# Effective electron mass, effective hole mass and minimum direct gap for a set of crystals that contain oxygen

Values of effective electron mass, effective hole mass and minimum direct gap were computed with WC in FLEUR MaX-R8.1 for 12 crystals that contain oxygen. They are listed below. Structural relaxation had been carried out beforehand with PBEsol.

```
crystal    structure  electron mass (mₑ)  hole mass (mₑ)  minimum direct gap (eV)
TiSiO4          Cmmm               0.824            1.74                      1.1
Sr2PdTeO6       I4/m               1.482            1.26                      1.2
HfGeO4          Cmmm               0.338            1.68                      1.6
Ga2InBiO6      P-3m1               0.242            2.05                      1.7
AlInO3          Imma               0.277            1.67                      1.9
CsInO2      P6_3/mmc               0.284            0.84                      2.1
LaScO3          P2/m               1.291            1.57                      3.1
MgTiO3           R3m               0.438            1.42                      3.2
SrO        rock salt               0.507            0.82                      3.3
MgO         wurtzite               0.340            0.96                      3.4
Si3SnO8         Immm               0.346            1.36                      3.5
LuYO3           P3m1               0.788            0.89                      4.3
```

The values show no clear connection between effective hole mass and effective electron mass. With 1.482 mₑ, Sr2PdTeO6 has the largest effective electron mass in the table, while Ga2InBiO6 has the smallest, 0.242 mₑ. The mean effective electron mass is 0.268 mₑ for the 3 crystals that contain indium and 0.706 mₑ for all other crystals in the table.